**Calculated mean nearest-neighbour distance, formation energy and density of crystals that contain titanium**

The table below lists the mean nearest-neighbour distance, formation energy and density of 8 crystals that contain titanium. All values were calculated with MACE-MPA-0 in MACE.

```
crystal        structure  mean nearest-neighbour distance (Å)  formation energy (eV/atom)  density (g/cm³)
TiTl2As2S6           P-3                               2.4685                      −0.527              4.7
HfTi3N4             Pmmm                               2.1334                      −1.778              7.7
TiAlN               P31m                               2.0275                      −0.922              4.3
TiTaCuRu           F-43m                               2.7002                      −0.204             10.8
Ti3Cu2P6TeO24         R3                               1.6304                      −2.322              3.3
TiSn3O8             C222                               2.0184                      −2.101              5.4
TiO                 C2/m                               2.0452                      −2.582              4.9
TiIn2Ag             P3m1                               2.9540                       0.097              7.6
```

In general, the formation energy rises with the mean nearest-neighbour distance, though not in every case. TiO and TiSn3O8 run against this tendency. TiO has the larger mean nearest-neighbour distance (2.0452 Å against 2.0184 Å), yet its formation energy is lower (−2.582 eV/atom against −2.101 eV/atom). With mean nearest-neighbour distances of 2.0275 Å and 2.0184 Å, TiAlN and TiSn3O8 are close in mean nearest-neighbour distance. In formation energy they are far apart, at −0.922 eV/atom and −2.101 eV/atom.